Elastic constant C12, elastic constant C33, minimum optical phonon frequency and elastic constant C11 for a set of crystals of space group R-3m that contain sulfur

Below are the elastic constant C12, elastic constant C33, minimum optical phonon frequency and elastic constant C11 for 7 crystals of space group R-3m that contain sulfur, calculated with r2SCAN as implemented in the unnamed code.

```
crystal   C12 (GPa)  C33 (GPa)  min. optical phonon at Γ (cm⁻¹)  C11 (GPa)
Sn2SeS3        23.4         95                             59.7       82.4
BaHgS2         19.0         70                             59.2       29.6
ZrSn3S8        25.3         87                             25.6       86.4
Ir3Sn2S2       99.3        225                            −37.2      229.2
Hf2Ni3S2       92.3        292                            −58.1      205.6
Mg3Sn2S2       26.5         85                            −66.8       48.1
Ti2Ni3S2       89.9        275                            −98.2      191.9
```

Crystals with a higher elastic constant C12 tend to have a higher elastic constant C11 as well, though the trend is not strict. This does not hold for Mg3Sn2S2 and Sn2SeS3: the elastic constant C12 of Mg3Sn2S2 is higher (26.5 GPa compared with 23.4 GPa), but its elastic constant C11 is lower, 48.1 GPa against 82.4 GPa. The elastic constant C12 spans from 19.0 GPa for BaHgS2 up to 99.3 GPa for Ir3Sn2S2. As for the phonon table, the negative frequencies are imaginary ones written with a minus sign. Their presence means this form of the structure is not stable.